### A comparison of density, formation energy and volume per atom in crystals that contain arsenic

The table below lists the density, formation energy and volume per atom of 9 crystals that contain arsenic. All values were calculated with PET-OMat-S in UPET.

| crystal | structure | density (g/cm³) | formation energy (eV/atom) | volume per atom (Å³) |
|---|---|---|---|---|
| KZnAs | P6_3mc | 3.3 | −0.399 | 30.0 |
| BaMg2As2 | P-3m1 | 4.0 | −0.939 | 27.6 |
| BiAsSe4 | Cm | 6.0 | 0.012 | 27.5 |
| Ga2In2As3P | R3m | 5.0 | −0.264 | 26.0 |
| Al3In3As5P | P3m1 | 4.4 | −0.339 | 25.9 |
| InBAsP | Pmm2 | 5.0 | 0.126 | 19.3 |
| ScB4As5 | R3m | 4.8 | −0.035 | 15.9 |
| Ni4BiAs3P4 | P1 | 7.0 | −0.216 | 15.7 |
| Zn2Ni2SbAs | P4mm | 8.1 | −0.108 | 15.3 |

When the crystals are compared, those with a higher density usually show a smaller volume per atom, though there may be exceptions. BiAsSe4 and ScB4As5 go against this tendency. BiAsSe4 has the higher density of the two (6.0 g/cm³ against 4.8 g/cm³), but its volume per atom (27.5 Å³) is larger than that of ScB4As5 (15.9 Å³). The larger volume per atom of BiAsSe4 would on its own lower the density, but its atoms are heavier on average, at 99.96 u against 46.28 u for ScB4As5. As density is the mean atomic mass divided by the volume per atom, this is why BiAsSe4 ends up the denser of the two. Whether all of these crystals can be made is not something these calculations can show. Some of them exist only on paper.